**Table of films that contain oxygen with density of states near the Fermi level and work function**

I computed density of states near the Fermi level and work function for 11 films that contain oxygen with PBE, using SIESTA 5.4.2. The results are in the table. Structural relaxation was done separately, with LDA.

```
crystal            crystal structure                     film  DOS within 0.2 eV of the Fermi level (states/eV per atom)  work function (eV)
BaSrCuO3(010)                   Imm2                    4.0 Å                                                       0.74               2.680
Ti3O5(001)                      Cmcm                    9.7 Å                                                       0.46               2.924
TiO(10-10)                     P-62m                   15.6 Å                                                       0.42               3.092
CdNiO2(11-20)                   P3m1                    8.1 Å                                                       0.47               4.134
TaNbW2O8(010)                   Cmmm                   10.4 Å                                                       0.46               4.577
Co3Pd2PtSeO5(100)                  –  13 Å, Se at the surface                                                       0.39               4.874
IrWO4(010)                      Cmmm                    6.6 Å                                                       0.81               5.068
Co3Pd2PtSO5(100)                   –   13 Å, S at the surface                                                       0.36               5.093
Co3Pd2PtO6(100)                    –   13 Å, O at the surface                                                       0.45               5.130
Ti3Se2O4(001)                      –   9 Å, Se at the surface                                                       0.47               5.380
VO2(100)                    P4_2/mnm                   11.3 Å                                                       0.64               5.458
```

The density of states near the Fermi level ranges from 0.36 states/eV per atom for Co3Pd2PtSO5(100) to 0.81 states/eV per atom for IrWO4(010). The density of states near the Fermi level and the work function show no clear connection here. Averaged over the 3 crystals that contain platinum, the density of states near the Fermi level is 0.40 states/eV per atom. For the others it is 0.56 states/eV per atom.